Minimum optical phonon frequency, elastic constant C13 and Poisson's ratio: values for crystals that contain tungsten

The following entries cover 16 crystals that contain tungsten. Their minimum optical phonon frequency, elastic constant C13 and Poisson's ratio are calculated values, obtained with MACE-MPA-0 in MACE.

```
crystal    structure  min. optical phonon at Γ (cm⁻¹)  C13 (GPa)  Poisson's ratio
ZrWS4            I-4                            56.55       18.3           0.4127
Sr2WO4        I4/mmm                            70.16       76.9           0.3071
TaWSi2Ge2     P4/mmm                            89.77       82.2           0.2320
WO3           P4/nmm                           -54.80       83.9           0.2693
HfTiWC           R3m                            92.73       92.5           0.3556
Al7Rh3WMo       P312                            66.41      106.0           0.3182
WAs2          I4/mmm                           112.02      118.7           0.4026
Cu5W          P6_322                            57.77      119.2           0.3730
VWSi4       I4_1/amd                           121.63      125.0           0.2340
HfTiWC2          R3m                            80.36      145.8           0.3169
TiTaW2        P4/mmm                           105.94      151.9           0.3600
TaNbRu3W        P4mm                            50.95      169.6           0.3429
TiTaWN3          P-6                            80.18      208.1           0.3961
HfNbWC3         P3m1                            61.82      246.2           0.2805
WMo3N4         P-6m2                           102.93      249.1           0.2893
W4MoN5         P-6m2                            72.54      257.6           0.3069
```

No consistent connection between the minimum optical phonon frequency and the elastic constant C13 can be seen among these crystals. The minimum optical phonon frequency is highest for VWSi4 and lowest for WO3, the two values being 121.63 cm⁻¹ and -54.80 cm⁻¹. Negative entries in the phonon table should be read as imaginary frequencies. Where one occurs, the structure is not stable in the form given.